Here we collect calculated formation energy and mean nearest-neighbour distance for 10 crystals that contain oxygen. The calculations used MACE-MPA-0+D3(BJ) and were run in MACE. The mean atomic mass is included for reference. It is fixed by the formula, not computed.

```
crystal,formation energy (eV/atom),mean atomic mass (u),mean nearest-neighbour distance (Å)
Hg6Si2O7 (C2/m),-1.4163,91.4,1.8652
Hf2SiGeO8 (R3m),-2.8535,48.8,1.7250
Ca3SiO (Imma),-1.6328,32.9,2.4925
Na2TaNbO6 (C2),-2.6615,41.6,2.0585
Ce3HfO8 (P4/mmm),-3.6593,60.6,2.2955
Zr3GeO8 (Amm2),-3.0385,39.5,1.9745
ScAl3O6 (Cm),-3.1245,22.2,1.8983
HfGeO4 (P2_1/c),-2.7584,52.5,1.9292
ZrHfO4 (I4_1/a),-3.6609,55.6,2.0596
SiO2 (rutile),-2.9004,20.0,1.7744
```

Ca3SiO has the largest mean nearest-neighbour distance in the table (2.4925 Å), and Hf2SiGeO8 the smallest (1.7250 Å). The formation energy and the mean nearest-neighbour distance do not appear to be related in any clear way for these crystals.